### Computed formation energy, mean nearest-neighbour distance and density for crystals that contain tantalum

The table that follows reports the formation energy, mean nearest-neighbour distance and density of 11 crystals that contain tantalum, each calculated with LDA in SIESTA.

| crystal | formation energy (eV/atom) | mean nearest-neighbour distance (Å) | density (g/cm³) |
|---|---|---|---|
| CsRb2TaO8 (I-42m) | -1.88 | 1.85 | 5.290 |
| TaNbC (P2/m) | -0.61 | 2.17 | 11.768 |
| TaAl6W (C2/m) | -0.24 | 2.66 | 7.361 |
| ZrTa2C3 (C2/c) | -0.85 | 2.22 | 11.989 |
| Na2TaNbO6 (P4/m) | -2.97 | 2.06 | 5.986 |
| Rb3TaNb2O9 (Cm) | -3.00 | 2.10 | 6.619 |
| TaNb2W2 (I4/mmm) | -0.08 | 2.75 | 14.896 |
| HfTa2WSi4 (Pm) | -0.47 | 2.52 | 11.633 |
| Ta2Nb3As5 (R-3m) | -0.17 | 2.60 | 9.562 |
| Ta6WB7 (C2/m) | -0.68 | 2.24 | 13.927 |
| TaWS4 (Cm) | -1.22 | 2.41 | 7.867 |

There is a broad tendency for the formation energy to be higher in crystals whose mean nearest-neighbour distance is larger. Compare TaWS4 with TaNbC. The mean nearest-neighbour distance is larger for TaWS4 (2.41 Å against 2.17 Å), but the formation energy of TaWS4 is lower (-1.22 eV/atom against -0.61 eV/atom). Of the entries, 3 crystals contain oxygen, and their mean formation energy is -2.62 eV/atom, whereas the remaining crystals average -0.54 eV/atom. Some of these crystals exist only on paper, and calculations of this kind cannot show whether all of them can be made.